In this exercise we look at 6 crystals of two elements. For each one, the density of states near the Fermi level, minimum optical phonon frequency, longitudinal speed of sound and maximum zone-centre phonon frequency without LO shift were calculated with AM05, using SIESTA.

```
crystal               DOS within 0.2 eV of the Fermi level (states/eV per atom)  min. optical phonon at Γ (cm⁻¹)  longitudinal speed of sound (km/s)  max. phonon at Γ, no LO shift (cm⁻¹)
SrLa (R-3m)                                                               1.683                               49                                 2.8                                111.95
SrLa (WC type)                                                            1.620                               54                                 2.8                                114.18
In2Ni (antifluorite)                                                      0.452                              142                                 4.1                                176.91
Cu3Ag (Cu3Au type)                                                        0.276                              151                                 4.8                                260.34
NiSb (NiAs type)                                                          0.534                              138                                 4.8                                288.41
LiAg7 (Fm-3m)                                                             0.287                               59                                 4.0                                301.87
```

Comparing the columns, crystals with a higher longitudinal speed of sound mostly have a higher minimum optical phonon frequency as well. An exception appears with NiSb and In2Ni. Although NiSb has the higher longitudinal speed of sound (4.8 km/s against 4.1 km/s), its minimum optical phonon frequency of 138 cm⁻¹ is lower than the 142 cm⁻¹ of In2Ni.